# Calculated elastic constant C44, longitudinal speed of sound, minimum optical phonon frequency and elastic constant C33 for crystals of space group R3m

I ran PET-OMAD-S+D3(BJ) calculations in UPET 0.3.1 for 14 crystals of space group R3m and collected their elastic constant C44, longitudinal speed of sound, minimum optical phonon frequency and elastic constant C33 in the table below.

```
crystal      C44 (GPa)  longitudinal speed of sound (km/s)  min. optical phonon at Γ (cm⁻¹)  C33 (GPa)
Al4In3As4P3         28                               5.150                               31        134
ZrSiC2              22                               7.217                              138        337
Ga7Sb2As5           30                               4.417                               29        128
Mg2Cd2TeS3          14                               4.229                               26         88
In7Sb2As5           20                               3.825                               22         99
Sc2AlGa2N5         143                               8.830                              111        492
Y2Al2In3N7          98                               6.881                               61        378
YAl2InN4           114                               7.788                              102        462
AlBAsN              66                               7.946                              150        334
Al7Sb2As5           29                               5.193                               33        128
Y2Al2Ga3N7          98                               7.627                               64        459
Al5AsP4             36                               7.145                               56        157
Ga5In2P7            33                               5.372                               34        156
Y2Sc2AlN5          139                               8.472                              108        408
```

- Sorting by longitudinal speed of sound roughly sorts by minimum optical phonon frequency too, since higher longitudinal speeds of sound tend to come with higher minimum optical phonon frequencies.
- One pair that does not fit is Sc2AlGa2N5 (longitudinal speed of sound 8.830 km/s, minimum optical phonon frequency 111 cm⁻¹) and AlBAsN (longitudinal speed of sound 7.946 km/s, minimum optical phonon frequency 150 cm⁻¹). The longitudinal speed of sound of Sc2AlGa2N5 is higher, and still its minimum optical phonon frequency is lower.
- Similar longitudinal speed of sound does not mean similar minimum optical phonon frequency here: ZrSiC2 (7.217 km/s, 138 cm⁻¹) and Al5AsP4 (7.145 km/s, 56 cm⁻¹).
- Mean longitudinal speed of sound: 7.924 km/s for the 6 crystals that contain nitrogen, 5.319 km/s for the others.